Maximum shift of a host atom and defect formation energy of point defects in crystals that contain tin

Here we look at 11 point defects in crystals that contain tin. For each of them the table gives the maximum shift of a host atom and defect formation energy, calculated with r2SCAN in the unnamed plane-wave code.

| crystal | crystal structure | defect | max. shift of a host atom (Å) | defect formation energy (eV) |
|---|---|---|---|---|
| SnC | P6_3mc | Sn interstitial, cell of 37 atoms | 1.8 | 8.24 |
| Si3Ge4Sn | I-42m | Ge interstitial, cell of 33 atoms | 0.2 | 4.14 |
| Rb2SnO2 | P2_12_12_1 | O vacancy (4-fold site), cell of 39 atoms | 0.3 | 4.07 |
| Si4GeSn2C5 | Cm | C interstitial, cell of 37 atoms | 0.6 | 3.72 |
| Ge3Sn | Pmn2_1 | Sn interstitial, cell of 33 atoms | 1.7 | 2.92 |
| La5Sn3 | P6_3/mcm | La vacancy (15-fold site), cell of 31 atoms | 0.3 | 2.47 |
| AuSn4 | C2/c | Sn interstitial, cell of 31 atoms | 2.1 | 1.72 |
| Ge2Sn | P3m1 | H interstitial, cell of 25 atoms | 0.5 | 1.41 |
| Si3Sn | C2 | Sn interstitial, cell of 33 atoms | 3.1 | 1.31 |
| SiSn | Ama2 | Sn vacancy (next to 2 Si and 2 Sn), cell of 47 atoms | 1.3 | 0.40 |
| Si9Sn | R3m | Sn-on-Si antisite (site 1 of 9), cell of 30 atoms | 0.2 | −0.33 |

Knowing the defect formation energy of a crystal here tells us little about its maximum shift of a host atom. Each defect is neutral, and its energy is calculated for an exchange of atoms with the pure elements.